Calculated median optical transition energy, formation energy and extinction coefficient at 589 nm of crystals of three elements

The following table contains median optical transition energy, formation energy and extinction coefficient at 589 nm for 14 crystals of three elements. The values were calculated with VASP at the r2SCAN+rVV10 level.

\begin{tabular}{lrrr}
\hline
crystal & median optical transition energy (eV) & formation energy (eV/atom) & extinction coefficient at 589 nm \\
\hline
Al2PN (Amm2) & 5.0 & -0.5908 & 0.327 \\
CsCdF3 (cubic perovskite) & 13.7 & -2.7784 & 0.000 \\
In2Ge2O5 (P-3m1) & 4.6 & -1.2054 & 0.611 \\
GePb5O8 (P-1) & 5.6 & -1.3807 & 0.000 \\
LaFeO3 (P4mm) & 5.6 & -2.8353 & 0.338 \\
RbCdF3 (cubic perovskite) & 14.9 & -2.7439 & 0.000 \\
Ga2TeS2 (I4\_1md) & 5.6 & -0.7241 & 0.000 \\
ScFeO3 (P4mm) & 5.9 & -2.5278 & 0.023 \\
BiFeO3 (P4mm) & 5.4 & -1.5520 & 0.068 \\
Mn3MoO6 (R-3) & 1.0 & -2.1071 & 0.582 \\
CaAg2S2 (P-3m1) & 5.7 & -1.0731 & 0.232 \\
KCdF3 (cubic perovskite) & 14.2 & -2.7010 & 0.000 \\
PdGeTe3 (C2/m) & 2.3 & -0.1565 & 2.526 \\
NaCdF3 (cubic perovskite) & 12.1 & -2.4865 & 0.000 \\
\hline
\end{tabular}

Where the median optical transition energy is higher, the extinction coefficient at 589 nm is, as a rule, lower. An exception is formed by ScFeO3 and GePb5O8: the median optical transition energy of ScFeO3 (5.9 eV) is higher than that of GePb5O8 (5.6 eV), yet its extinction coefficient at 589 nm (0.023) is higher than that of GePb5O8 (0.000).